Table of distance to the site's neighbours and change in volume per atom for zinc-doped crystals

Listed here are the distance to the site's neighbours and change in volume per atom of 16 zinc-doped crystals, each value calculated with PET-MAD-S 1.6 in UPET 0.3.1.

```
crystal     crystal structure                                                                 defect  mean distance to neighbours (Å)  change in volume (%)
AlInP2                  I-42d                                             Zn-doped, cell of 32 atoms                            2.408                −1.406
Ti2InN               P6_3/mmc                                             Zn-doped, cell of 32 atoms                            3.004                −1.360
Mg6HgSn                P4/mmm                                             Zn-doped, cell of 32 atoms                            3.070                −1.127
InAgS2                   Fdd2      Zn-doped, −1% biaxial strain in the (110) plane, cell of 32 atoms                            2.377                −0.958
CuAuSn2                    R3                                             Zn-doped, cell of 24 atoms                            2.754                −0.789
Ca2LiTl               Heusler                                             Zn-doped, cell of 32 atoms                            3.276                −0.788
PdPt                     R-3m                                             Zn-doped, cell of 32 atoms                            2.740                −0.467
GaCd2AgTe4              I-42m                                             Zn-doped, cell of 32 atoms                            2.633                −0.376
AlGa2As2N               I-4m2                                             Zn-doped, cell of 30 atoms                            2.198                −0.308
AlMoB                    Cmcm                                             Zn-doped, cell of 30 atoms                            2.321                −0.240
GaAs                NiAs type                                             Zn-doped, cell of 36 atoms                            2.656                −0.191
GaMo3                   Pm-3n                                             Zn-doped, cell of 32 atoms                            2.765                −0.183
Al4C3                    C2/m  Zn-doped, +1.2% biaxial strain in the (11-20) plane, cell of 28 atoms                            2.110                 0.069
LaAl2Ge2                P-3m1                                             Zn-doped, cell of 30 atoms                            2.587                 0.162
CsAu                CsCl type                                             Zn-doped, cell of 32 atoms                            3.826                 0.732
Cu3SbTe4                I-42m                                             Zn-doped, cell of 32 atoms                            2.647                 1.183
```

No crystal here has a change in volume per atom above that of Zn-doped Cu3SbTe4 (1.183 %) or below that of Zn-doped AlInP2 (−1.406 %). The distance to the site's neighbours and the change in volume per atom do not appear to be related in any clear way here. For the crystals that contain indium, 3 in all, the change in volume per atom averages −1.241 %, while the others average −0.179 %. A similar distance to the site's neighbours does not mean a similar change in volume per atom here: Zn-doped GaAs (2.656 Å) and Zn-doped Cu3SbTe4 (2.647 Å) have a change in volume per atom of −0.191 % and 1.183 %.